Using G0W0@PBE in ABINIT, we calculated the minimum direct gaps of 9 crystals that contain sodium, and the results are collected in the table below. Before any of these values were calculated, the structures were relaxed using PBEsol. Unlike the other columns, the mean atomic mass was not calculated but simply read off the chemical formula.

| crystal | structure | mean atomic mass (u) | minimum direct gap (eV) |
|---|---|---|---|
| NaMgAs | P4/nmm | 40.7 | 1.695 |
| Na3Sb | Fm-3m | 47.7 | 1.109 |
| NaBeSb | P6_3/mmc | 51.3 | 2.157 |
| NaBr | rock salt | 51.4 | 6.549 |
| KNa2Sb | Heusler | 51.7 | 1.534 |
| CsNa2As | Heusler | 63.5 | 1.203 |
| NaLiAg2Se2 | P4mm | 67.3 | 0.676 |
| NaI | rock salt | 74.9 | 5.637 |
| NaPbI3 | cubic perovskite | 122.2 | 1.888 |

Plotting the mean atomic mass against the minimum direct gap for these crystals would give a scatter with no clear trend. For minimum direct gap, NaBr sits at the upper end of the table with 6.549 eV and NaLiAg2Se2 at the lower end with 0.676 eV.